Crystals of space group Amm2: volume per atom, minimum direct gap and formation energy

The following table holds calculated values. It gives the volume per atom, minimum direct gap and formation energy for 7 crystals of space group Amm2. The calculations used PBEsol in Quantum ESPRESSO 7.5.

```
crystal	volume per atom (Å³)	minimum direct gap (eV)	formation energy (eV/atom)
KScTi2O6	11.7	3.015	-3.00
CaZr3Pb2O9	14.3	3.340	-2.79
KNbO3	12.8	2.779	-2.61
NaNbO3	12.4	2.926	-2.55
LiNbO3	12.3	3.293	-2.54
HfTiGe2O6	12.9	2.508	-2.36
TiSi3C4	11.0	1.611	-0.13
```

Where the minimum direct gap is larger, the formation energy is usually lower. Compare LiNbO3 with KNbO3. The minimum direct gap is larger for LiNbO3 (3.293 eV against 2.779 eV). The formation energy is higher for LiNbO3 (-2.54 eV/atom against -2.61 eV/atom). This runs against the tendency.